Here you will find 10 point defects in crystals that contain germanium with their substitution energy, change in volume per atom and distance to the site's neighbours, each value calculated using r2SCAN as implemented in the unnamed plane-wave code.

\begin{tabular}{lrrrrr}
\hline
crystal & crystal structure & defect & substitution energy (eV) & change in volume (\%) & mean distance to neighbours (Å) \\
\hline
GeO2 & P4\_12\_12 & Sn-doped, cell of 24 atoms & 0.972 & 3.62 & 1.939 \\
SiGeO4 & Cmmm & B-doped, cell of 48 atoms & 5.784 & 0.78 & 1.965 \\
LaCu2Ge2 & I4/mmm & Ru-doped, cell of 25 atoms & 0.118 & 0.60 & 2.447 \\
Ge3C & R3m & Sb-doped, cell of 48 atoms & 0.767 & 1.29 & 2.461 \\
SiGe9 & I-4 & Sn-doped, cell of 40 atoms & 0.285 & 1.55 & 2.591 \\
Ni2Ge & P6\_3/mmc & Pd-doped, cell of 36 atoms & 0.294 & 1.49 & 2.601 \\
HfGe2Sn & R3m & In-doped, cell of 28 atoms & 0.056 & -0.07 & 2.679 \\
Hf4Co7Ge6 & Im-3m & Ta-doped, cell of 34 atoms & 1.417 & -0.61 & 2.742 \\
ZnCu2GeTe4 & I-4 & In-doped, cell of 32 atoms & 0.549 & 2.43 & 2.805 \\
YAuGe & P6\_3mc & Lu-doped, cell of 24 atoms & 0.332 & -0.62 & 3.215 \\
\hline
\end{tabular}

There is no clear trend linking the substitution energy to the distance to the site's neighbours in this set. The substitution energy spans a range from 0.056 eV for In-doped HfGe2Sn up to 5.784 eV for B-doped SiGeO4, which mark the lowest and highest values in the set.

All defects here carry no charge. Their energies refer to atoms exchanged with the pure elements.